Computed surface energy and net spin moment per atom for films that contain vanadium

For 7 films that contain vanadium, the surface energy and net spin moment per atom have been calculated with PBEsol, using CP2K. The results are collected in the table below.

```
crystal,crystal structure,film,surface energy (J/m²),net moment per atom (μB)
V2C(11-20),CdI2 type,7.2 Å,3.7,0.171
TaVN(100),P4/nmm,6.1 Å,3.4,0.128
NbVN2(100),Imm2,7.1 Å,3.2,0.193
VW2Si6(010),Immm,3.9 Å,2.6,0.154
VSi2(0001),P6_422,6.3 Å,2.4,0.300
VO2(001),rutile,5.6 Å,1.2,0.332
NbVO4(100),P-42_1m,4.7 Å,1.1,0.333
```

Where the surface energy is higher, the net spin moment per atom is usually smaller. This does not hold for V2C(11-20) and TaVN(100). The surface energy is 3.7 J/m² for V2C(11-20) and 3.4 J/m² for TaVN(100), while the net spin moment per atom is 0.171 μB and 0.128 μB, so the net spin moment per atom of V2C(11-20) is larger. The values of net spin moment per atom are bounded by those of NbVO4(100) and TaVN(100), at 0.333 μB and 0.128 μB respectively.